This exercise uses calculated data for 14 crystals of space group R-3m. The table gives densities of states near the Fermi level, obtained with PBE in CP2K. Before these calculations, all structures had been relaxed with LDA. The mean atomic mass is not a calculated result. It follows directly from the chemical formula.

```
crystal     mean atomic mass (u)  DOS within 0.2 eV of the Fermi level (states/eV per atom)
In2CuIrSn2                120.47                                                       0.46
Hf3TiC4                    78.92                                                       0.14
Hf3Nb2C5                   78.13                                                       0.23
Hf3V2CN4                   70.54                                                       0.45
Mn2Co4GeSb                 67.50                                                       0.24
Mo2P2O                     53.97                                                       0.55
Nb3V2CN4                   44.86                                                       0.55
Zr3V2CN4                   44.36                                                       0.46
CoNiSi4                    38.33                                                       0.17
Ti4NbN5                    35.44                                                       0.38
V2CO                       32.47                                                       0.50
Ti3V2CN4                   31.35                                                       0.48
Ti2CN                      30.44                                                       0.32
V2Si3CN4                   25.42                                                       0.39
```

Look at Ti3V2CN4 0.48 states/eV per atom, Zr3V2CN4 0.46 states/eV per atom, Hf3V2CN4 0.45 states/eV per atom. The crystals differ only in one element, which descends its group. The density of states near the Fermi level decreases throughout. Does the density of states near the Fermi level follow the mean atomic mass? For these crystals, no clear pattern emerges. Consider only the 6 crystals that contain vanadium. Their mean density of states near the Fermi level comes to 0.47 states/eV per atom. The remaining crystals give a mean of 0.31 states/eV per atom.